## Selenium vacancies: outward shift of the neighbours and gap between filled and empty levels

Calculated here with PBE in VASP: outward shift of the neighbours and gap between filled and empty levels of 16 selenium vacancies, one row per crystal.

| crystal | crystal structure | defect | mean outward shift of neighbours (Å) | gap between filled and empty levels (eV) |
|---|---|---|---|---|
| ZnSe | zinc blende | Se vacancy, cell of 31 atoms | -0.11 | 1.54 |
| Li2Se | Immm | Se vacancy, +0.5% biaxial strain in the (110) plane, cell of 23 atoms | -0.01 | 1.09 |
| Mo3Se2S4 | – | Se vacancy, sheet, cell of 35 atoms | 0.00 | 1.04 |
| ZnCdTeSe | P3m1 | Se vacancy, cell of 35 atoms | -0.29 | 1.04 |
| MgCd4Se5 | R3m | Se vacancy (site 1 of 5), cell of 29 atoms | -0.23 | 0.97 |
| LiPSe2 | Cc | Se vacancy (2-fold site), +2.4% biaxial strain in the (100) plane, cell of 31 atoms | -0.61 | 0.96 |
| Bi2Se3O10 | C2/c | Se vacancy (4-fold site), cell of 29 atoms | -0.69 | 0.92 |
| MgGeSeS | R3m | Se vacancy, cell of 27 atoms | -0.09 | 0.87 |
| GaTlSeS | – | Se vacancy, sheet, cell of 35 atoms | -0.24 | 0.81 |
| PtSe2 | – | Se vacancy, sheet, cell of 35 atoms | -0.01 | 0.63 |
| ZnCd4TeSe4 | R3m | Se vacancy (site 3 of 4), cell of 29 atoms | -0.30 | 0.25 |
| Sb2TeSe2 | – | Se vacancy (6-fold site), sheet, cell of 34 atoms | -0.09 | 0.25 |
| TeSe5 | P1 | Se vacancy (site 1 of 5), cell of 29 atoms | -0.15 | 0.00 |
| SnSe2 | – | Se vacancy, sheet, cell of 35 atoms | 0.33 | 0.00 |
| Pb2SeS | Pmmm | Se vacancy, +0.75% biaxial strain in the (100) plane, cell of 31 atoms | -0.10 | 0.00 |
| TiSe2 | – | Se vacancy, sheet, cell of 35 atoms | 0.40 | 0.00 |

At the top of the range sits the Se vacancy in TiSe2, with an outward shift of the neighbours of 0.40 Å. The Se vacancy in Bi2Se3O10 is at the bottom with -0.69 Å. Knowing the outward shift of the neighbours of a crystal here says little about its gap between filled and empty levels.